### Calculated effective electron mass and refractive index at 193 nm of crystals of four elements

For this exercise we take 7 crystals of four elements and tabulate their effective electron mass and refractive index at 193 nm, values that were calculated with r2SCAN using VASP 6.6.1.

```
crystal     structure  electron mass (mₑ)  refractive index at 193 nm
LaTaSn2O6       Fm-3m                0.29                         1.4
TaInSn2O6       Fm-3m                0.28                         1.6
CuCSN          P6_3mc                0.76                         1.6
CuCNO          P6_3mc                0.64                         1.8
Li8GeSnO8        Amm2                0.61                         1.9
YScC3N6            Cm                0.93                         2.0
AlGaCu2Se4        I-4                0.12                         2.5
```

Of all the crystals in the table, AlGaCu2Se4 has the highest refractive index at 193 nm, 2.5, and LaTaSn2O6 the lowest, 1.4. No clear connection between the refractive index at 193 nm and the effective electron mass can be read from these values. For the 4 crystals that contain oxygen, the refractive index at 193 nm averages 1.7, whereas the remaining crystals have a mean of 2.0.

Whether every crystal in the list can be made is not something these calculations reveal, and some of them exist only on paper.